Using VASP 6.6.1 with r2SCAN, the density of states near the Fermi level and work function were calculated for 11 films with (100) faces, and the table below presents them side by side. It should be kept in mind that the geometries come from a prior relaxation with PBEsol.

| crystal | crystal structure | film | DOS within 0.2 eV of the Fermi level (states/eV per atom) | work function (eV) |
|---|---|---|---|---|
| WP(100) | Pnma | 11.4 Å | 0.43 | 5.0 |
| TiNbO4(100) | Cmmm | 13.2 Å | 0.45 | 4.8 |
| ZrHf2Si3(100) | – | 10 Å, Zr at the surface | 0.50 | 2.5 |
| FeCo(100) | Cmmm | 5.6 Å | 0.59 | 3.9 |
| Ti2SiGe(100) | C2/m | 6.5 Å | 0.59 | 3.6 |
| Ir2SeO3(100) | – | 9 Å, Se at the surface | 0.59 | 5.1 |
| LaAl3Cu(100) | I4mm | 4.3 Å | 0.61 | 4.0 |
| BaIn4(100) | I4/mmm | 7.4 Å | 0.68 | 3.9 |
| Mo2AsP(100) | Pmn2_1 | 6.5 Å | 0.71 | 4.4 |
| BaCo2Ge2(100) | I4/mmm | 7.9 Å | 0.71 | 3.1 |
| ZrCo2Si2(100) | I4/mmm | 7.4 Å | 0.90 | 4.5 |

The two ends of the table in work function are Ir2SeO3(100), with 5.1 eV, and ZrHf2Si3(100), with 2.5 eV, the former having the largest work function and the latter the smallest work function. No clear trend emerges when the density of states near the Fermi level is set against the work function for the crystals listed here. A mean work function of 3.5 eV is found for the 3 crystals that contain silicon, against 4.3 eV for all the rest.